# A comparison of distance to the site's neighbours and change in volume per atom among point defects in crystals that contain barium

The distance to the site's neighbours and change in volume per atom shown below for 8 point defects in crystals that contain barium were calculated with SevenNet-0+D3(BJ), with every run done in SevenNet 0.13.0.

```
crystal      crystal structure                      defect  mean distance to neighbours (Å)  change in volume (%)
BaCd2TeC                  P3m1  Sb-doped, cell of 30 atoms                            3.184                  -0.1
K2BaMgP2O8               P-3m1  Bi-doped, cell of 42 atoms                            1.995                   5.1
BaAl2O4                 P6_322                    8.33% Pb                            2.146                   2.6
Ba2LaRuO6                  R-3   N-doped, cell of 30 atoms                            1.730                   0.1
BaSr7Ti8O24              Pm-3m  Na-doped, cell of 40 atoms                            2.790                  -0.3
BaBr2                     Pnma  Se-doped, cell of 24 atoms                            3.339                  -0.4
BaTiO3                    Amm2                    12.5% Cd                            2.226                   2.9
Ba2H3NO6                 P-62m  Na-doped, cell of 24 atoms                            2.819                  -4.6
```

Where the change in volume per atom is larger, the distance to the site's neighbours is usually smaller. Compare BaTiO3 with 12.5% Cd and N-doped Ba2LaRuO6. The change in volume per atom of BaTiO3 with 12.5% Cd (2.9 %) is larger than that of N-doped Ba2LaRuO6 (0.1 %), but the distance to the site's neighbours of BaTiO3 with 12.5% Cd (2.226 Å) is larger than that of N-doped Ba2LaRuO6 (1.730 Å). The change in volume per atom ranges from -4.6 % for Na-doped Ba2H3NO6 to 5.1 % for Bi-doped K2BaMgP2O8.